**Tabulated density and mean nearest-neighbour distance of crystals of space group P4_2/mnm**

For 8 crystals of space group P4_2/mnm, the density and mean nearest-neighbour distance were calculated with PET-OMat-S in UPET. The values are collected in the following table. The mean atomic mass follows from the chemical formula, so it does not depend on the calculations.

```
crystal,density (g/cm³),mean atomic mass (u),mean nearest-neighbour distance (Å)
MnO2,4.929,28.98,1.9153
TiO2,4.131,26.62,1.9622
Rh2WO6,8.039,53.96,1.9707
In2WO6,7.297,56.61,2.0018
Ta2CoO6,8.086,57.43,2.0053
HfO2,9.177,70.16,2.0951
ZrO2,5.213,41.07,2.1161
PbO2,8.917,79.73,2.2033
```

The largest mean nearest-neighbour distance in the table belongs to PbO2 (2.2033 Å), the smallest to MnO2 (1.9153 Å). The table shows a tendency for the mean atomic mass to be higher in crystals whose mean nearest-neighbour distance is larger. ZrO2 and In2WO6 run against this tendency. ZrO2 has the larger mean nearest-neighbour distance of the two (2.1161 Å and 2.0018 Å), while its mean atomic mass is lower (41.07 u and 56.61 u). When one element is exchanged for the next member further down its group, as in TiO2 1.9622 Å, ZrO2 2.1161 Å, HfO2 2.0951 Å, the mean nearest-neighbour distance changes direction along the way.